Calculations with PBE+D3(BJ) in GPAW give the gap between filled and empty levels and maximum shift of a host atom of 16 point defects in crystals that contain sulfur. The table collects the results.

| crystal | crystal structure | defect | gap between filled and empty levels (eV) | max. shift of a host atom (Å) |
|---|---|---|---|---|
| ZrHfTi2S8 | P3m1 | Zr-on-Ti antisite (site 2 of 2), cell of 36 atoms | 0.093 | 0.096 |
| WMo3Se3S5 | P3m1 | W-on-Mo antisite (site 3 of 3), cell of 36 atoms | 0.589 | 0.005 |
| WMo3S8 | Pmm2 | W interstitial, cell of 25 atoms | 0.000 | 0.960 |
| ZrSn2Se2S4 | P3m1 | S-on-Se antisite (next to 3 Sn), cell of 36 atoms | 0.512 | 0.028 |
| WMoTeS3 | P3m1 | W vacancy, cell of 23 atoms | 0.000 | 0.303 |
| ZrTi2S6 | P-3m1 | Zr-on-Ti antisite, cell of 36 atoms | 0.000 | 0.091 |
| Mo4Te3SeS4 | P3m1 | Te vacancy (site 2 of 3), cell of 35 atoms | 0.043 | 0.100 |
| MoS2 | P6_3/mmc | S vacancy, +2.4% biaxial strain in the (0001) plane, cell of 23 atoms | 0.016 | 0.051 |
| WMoTe2S2 | P3m1 | W vacancy, cell of 23 atoms | 0.000 | 0.300 |
| GaIn5Se5S | P3m1 | Se vacancy (site 2 of 5), cell of 35 atoms | 0.742 | 0.962 |
| GaInS2 | P-6m2 | In vacancy, cell of 31 atoms | 0.000 | 1.344 |
| Hf4TiS10 | C2/m | H interstitial, cell of 31 atoms | 0.000 | 0.153 |
| HfS2 | P6_3mc | H interstitial, cell of 25 atoms | 0.000 | 0.101 |
| Ga4Se3S | P3m1 | Se vacancy (site 2 of 3), +2% biaxial strain in the (0001) plane, cell of 31 atoms | 0.292 | 0.187 |
| Mo2TeSeS2 | P3m1 | Se-on-Te antisite, cell of 24 atoms | 0.348 | 0.028 |
| Sn2SeS3 | P3m1 | S vacancy (site 2 of 3), −1% biaxial strain in the (0001) plane, cell of 23 atoms | 0.614 | 0.688 |

Knowing the maximum shift of a host atom of a crystal in this table does not tell us much about its gap between filled and empty levels.